Listed below are 10 point defects in crystals that contain tin together with their density of states near the Fermi level, distance to the site's neighbours and change in volume per atom. These values were obtained from calculations with r2SCAN+D3(BJ) performed in the unnamed code.

| crystal | crystal structure | defect | DOS within 0.4 eV of the Fermi level (states/eV per atom) | mean distance to neighbours (Å) | change in volume (%) |
|---|---|---|---|---|---|
| CdSn5O6 | Pmm2 | 8.33% N | 0.082 | 2.15 | 1.2 |
| MgSnAs2 | R3m | Te-doped, cell of 28 atoms | 0.119 | 2.78 | 2.5 |
| Hf2TaSnS8 | P3m1 | Ti-doped, cell of 48 atoms | 0.212 | 2.45 | -1.0 |
| NbSnSeS3 | Cm | N-doped, cell of 36 atoms | 0.218 | 1.83 | -1.6 |
| NbSn2Se3S3 | P3m1 | Te-doped, cell of 36 atoms | 0.239 | 2.82 | 1.1 |
| TaSn2Se4S2 | P3m1 | N-doped, cell of 36 atoms | 0.240 | 2.03 | -0.3 |
| CdAg5Sn2 | Pmm2 | Zn-doped, cell of 32 atoms | 0.254 | 2.96 | -1.1 |
| CuAuSn2 | P312 | 11.1% Ag | 0.330 | 2.85 | 1.1 |
| ZrSnTe4 | P-3m1 | Bi-doped, cell of 24 atoms | 0.367 | 3.05 | 1.3 |
| CdSnTe3 | R3m | 25% Sb | 0.511 | 3.07 | 0.1 |

Among these crystals, CdSn5O6 with 8.33% N had the lowest density of states near the Fermi level (0.082 states/eV per atom) and CdSnTe3 with 25% Sb the highest (0.511 states/eV per atom). Crystals with a higher density of states near the Fermi level generally also had a larger distance to the site's neighbours. An exception to this tendency was N-doped TaSn2Se4S2: its density of states near the Fermi level was higher than that of Te-doped MgSnAs2 (0.240 states/eV per atom against 0.119 states/eV per atom), yet its distance to the site's neighbours was smaller (2.03 Å against 2.78 Å). With values of density of states near the Fermi level of 0.239 states/eV per atom and 0.240 states/eV per atom, Te-doped NbSn2Se3S3 and N-doped TaSn2Se4S2 were almost alike in this respect, yet their distance to the site's neighbours was clearly different: 2.82 Å for Te-doped NbSn2Se3S3 and 2.03 Å for N-doped TaSn2Se4S2.